# Computed band gap and formation energy of crystals of space group Cm

This table holds calculated values, not measured ones: the band gap and formation energy of 10 crystals of space group Cm, obtained with PBEsol in Quantum ESPRESSO. Unlike the other columns, the mean atomic mass follows from the formula alone.

| crystal | mean atomic mass (u) | band gap (eV) | formation energy (eV/atom) |
|---|---|---|---|
| Cu6SeS5 | 51.71 | 0.00 | −0.22 |
| Al3Ga2InAs5P | 61.73 | 0.96 | −0.36 |
| Al2In3BN6 | 41.11 | 0.90 | −0.42 |
| AlGa3PN3 | 38.64 | 0.00 | −0.51 |
| Ni7PdSi8 | 46.37 | 0.00 | −0.57 |
| ScAl2GaIn2N6 | 40.19 | 1.58 | −0.85 |
| Zr3Ti3N4 | 47.33 | 0.00 | −1.51 |
| Mg2Zn3O5 | 32.47 | 1.52 | −1.94 |
| TaNb2VO10 | 41.26 | 1.07 | −2.62 |
| Sr4MgTi3O10 | 37.69 | 0.00 | −2.96 |

The 3 crystals that contain indium have a mean band gap of 1.15 eV, the others one of 0.37 eV. In this table I see no clear relation between the band gap and the mean atomic mass.